Table of band gap and surface energy for films that contain germanium

Here are 7 films that contain germanium with their band gap and surface energy, calculated with PBE using VASP 6.6.1.

| crystal | crystal structure | film | band gap (eV) | surface energy (J/m²) |
|---|---|---|---|---|
| Ru2SiGe(100) | P2_1 | 4.8 Å | 0.0 | 1.656 |
| W2SiGe3(010) | Amm2 | 7.0 Å | 0.0 | 1.727 |
| PtGe(100) | Pnma | 11.6 Å | 0.0 | 1.243 |
| ZnGeSeC(11-20) | R3m | 7.1 Å | 0.6 | 0.523 |
| Ge2SnTe2Se(11-20) | P3m1 | 4.2 Å | 0.8 | 0.167 |
| GeO2(001) | Pa-3 | 4.8 Å | 1.2 | 0.966 |
| ZnGeO3(11-20) | R3c | 5.1 Å | 1.4 | 0.882 |

On the whole, the band gap falls as the surface energy rises in this table. GeO2(001) doesn't follow this. Its surface energy is higher than that of ZnGeSeC(11-20) (0.966 J/m² against 0.523 J/m²), yet its band gap, 1.2 eV, is larger than the 0.6 eV of ZnGeSeC(11-20). Likewise, ZnGeO3(11-20) has a higher surface energy than Ge2SnTe2Se(11-20), 0.882 J/m² against 0.167 J/m², but a larger band gap, 1.4 eV against 0.8 eV.